## Computed ionisation energy, band gap and electron affinity for selected films with (010) faces that contain germanium

Using GPAW 26.7.0 with r2SCAN, the ionisation energy, band gap and electron affinity were calculated for each of 7 films with (010) faces that contain germanium, and the table records the results. The calculations started from structures that had been relaxed with PBEsol.

| crystal | crystal structure | film | ionisation energy (eV) | band gap (eV) | electron affinity (eV) |
|---|---|---|---|---|---|
| GeSnO4(010) | Cmmm | 9.8 Å | 7.48 | 1.389 | 6.1 |
| Si3GeBr(010) | – | 13 Å, H-capped, Br at the surface | 5.50 | 0.682 | 4.8 |
| Cu2GeS3(010) | Cc | 16.7 Å | 5.21 | 0.608 | 4.6 |
| Si5Ge(010) | Imm2 | 17.4 Å, H-capped | 4.67 | 1.019 | 3.7 |
| Si3GeH(010) | – | 13 Å, H-capped, H at the surface | 4.59 | 0.808 | 3.8 |
| Si3Ge(010) | Imm2 | 12.8 Å, H-capped | 4.58 | 0.806 | 3.8 |
| Ge5Sn(010) | Imm2 | 18.5 Å, H-capped | 4.29 | 0.390 | 3.9 |

Of all entries, GeSnO4(010) had the highest ionisation energy (7.48 eV) and Ge5Sn(010) the lowest ionisation energy (4.29 eV). Crystals with a higher ionisation energy mostly had a larger electron affinity as well, though the tendency was not strict. For Si5Ge(010) compared with Ge5Sn(010), the tendency was reversed. The ionisation energy was 4.67 eV against 4.29 eV, while the electron affinity was 3.7 eV against 3.9 eV, so Si5Ge(010) had the higher ionisation energy and still the smaller electron affinity.